## Overview of point defects in crystals that contain copper with calculated maximum atomic spin moment and defect formation energy

We calculate the maximum atomic spin moment and defect formation energy of 11 point defects in crystals that contain copper with PBEsol, using the unnamed plane-wave code, and collect the values in the table below.

```
crystal	crystal structure	defect	max. spin moment of an atom (μB)	defect formation energy (eV)
Sr3Fe2CuO6	P4/mmm	Sr vacancy (site 2 of 2), cell of 47 atoms	2.6	5.7
FeCuSe2	P-42m	Fe-on-Cu antisite (10-fold site), cell of 32 atoms	2.8	-0.2
CuSnF6	P-1	F vacancy (site 3 of 3), cell of 31 atoms	0.6	3.1
MnCuSb	I-4m2	Cu-on-Sb antisite, cell of 24 atoms	3.9	1.4
CoCu2SnS4	I-42m	Sn interstitial, cell of 33 atoms	1.6	1.8
In2CuO4	spinel	Li interstitial, cell of 29 atoms	0.5	-2.6
NiCu	R-3m	Ni vacancy, cell of 31 atoms	0.2	1.7
Co3CuN	Pm-3m	Cu vacancy, cell of 34 atoms	1.3	1.4
CoNiCu	P3m1	Co-on-Ni antisite, cell of 27 atoms	1.7	0.0
CrCuS2	R3m	S-on-Cu antisite, cell of 28 atoms	2.6	1.7
AlInCu2O4	C2/m	H interstitial, −0.5% biaxial strain in the (001) plane, cell of 33 atoms	0.2	0.7
```

The Sr vacancy in Sr3Fe2CuO6 has the highest defect formation energy in the table, at 5.7 eV, and the Li interstitial in In2CuO4 the lowest, at -2.6 eV. We find no clear link between the defect formation energy and the maximum atomic spin moment in this set.

Each defect is neutral, and its energy is given for exchange of atoms with the pure elements.